The table lists 11 point defects in crystals that contain oxygen with their distance to the site's neighbours, change in volume per atom and density of states near the Fermi level, calculated with r2SCAN in the unnamed plane-wave code.

```
crystal   crystal structure                                              defect  mean distance to neighbours (Å)  change in volume (%)  DOS within 0.4 eV of the Fermi level (states/eV per atom)
Ti4O5                  I4/m                                            6.25% Cd                             2.21                   2.6                                                        0.4
MgCu2O3                Pmmn                          Ag-doped, cell of 48 atoms                             2.17                   1.3                                                        0.3
BaRuO3                 R-3m                          In-doped, cell of 30 atoms                             2.16                   2.9                                                        0.6
SrCu2O3                Cmmm                          Ag-doped, cell of 36 atoms                             2.11                   1.3                                                        0.3
RuO2                 rutile                                              25% Zr                             2.08                   6.2                                                        0.6
TiWO5                Pmn2_1                                                5% F                             2.03                  -0.8                                                        0.1
HfTi2VO8               Cmm2                          Ga-doped, cell of 24 atoms                             1.99                   1.0                                                        0.0
ReO3                 P6_322  8.33% Nb, +1.5% biaxial strain in the (0001) plane                             1.97                   0.7                                                        0.2
V2O3                   R-3c                           N-doped, cell of 40 atoms                             1.96                  -0.4                                                        0.5
TiW2MoO8                 Cm                                             4.17% N                             1.93                   0.7                                                        0.2
IrO2               P4_2/mnm                          Be-doped, cell of 24 atoms                             1.89                  -3.3                                                        0.4
```

The change in volume per atom ranges from -3.3 % for Be-doped IrO2 to 6.2 % for RuO2 with 25% Zr. Crystals with a larger change in volume per atom mostly have a larger distance to the site's neighbours as well. The tendency does not hold for RuO2 with 25% Zr and Ag-doped MgCu2O3. Although RuO2 with 25% Zr has the larger change in volume per atom, 6.2 % compared with 1.3 %, its distance to the site's neighbours of 2.08 Å is smaller than the 2.17 Å of Ag-doped MgCu2O3.